Below are the basal-plane Drude plasma energy, basal-plane product of resistivity and mean free path and density of 7 crystals of space group I-4m2 that contain silicon. All values come from PBE calculations run in VASP.

```json
[
  {"crystal": "TiSiN", "basal-plane Drude plasma energy (eV)": 3.176, "basal-plane product of resistivity and mean free path (×10⁻¹⁶ Ω m²)": 13.72, "density (g/cm³)": 4.36},
  {"crystal": "TiNiRuSi2", "basal-plane Drude plasma energy (eV)": 3.613, "basal-plane product of resistivity and mean free path (×10⁻¹⁶ Ω m²)": 14.60, "density (g/cm³)": 6.21},
  {"crystal": "ZrNiRuSi2", "basal-plane Drude plasma energy (eV)": 3.838, "basal-plane product of resistivity and mean free path (×10⁻¹⁶ Ω m²)": 15.85, "density (g/cm³)": 6.94},
  {"crystal": "NbNiRuSi2", "basal-plane Drude plasma energy (eV)": 3.516, "basal-plane product of resistivity and mean free path (×10⁻¹⁶ Ω m²)": 16.04, "density (g/cm³)": 7.31},
  {"crystal": "ZrPdRuSi2", "basal-plane Drude plasma energy (eV)": 4.055, "basal-plane product of resistivity and mean free path (×10⁻¹⁶ Ω m²)": 16.33, "density (g/cm³)": 7.50},
  {"crystal": "HfNiRuSi2", "basal-plane Drude plasma energy (eV)": 3.861, "basal-plane product of resistivity and mean free path (×10⁻¹⁶ Ω m²)": 16.38, "density (g/cm³)": 9.02},
  {"crystal": "HfPtRuSi2", "basal-plane Drude plasma energy (eV)": 4.289, "basal-plane product of resistivity and mean free path (×10⁻¹⁶ Ω m²)": 16.44, "density (g/cm³)": 11.28}
]
```

Ranking the crystals by basal-plane product of resistivity and mean free path gives the same sequence as ranking them by density, with no exception. Replacing one element with the next heavier one of its group raises the density each time: TiNiRuSi2 6.21 g/cm³, ZrNiRuSi2 6.94 g/cm³, HfNiRuSi2 9.02 g/cm³. At 11.28 g/cm³, the density of HfPtRuSi2 is the highest in the table. The lowest is that of TiSiN, at 4.36 g/cm³. Not all crystals listed here are known to be makeable, and calculations of this kind cannot show it. Some exist only on paper.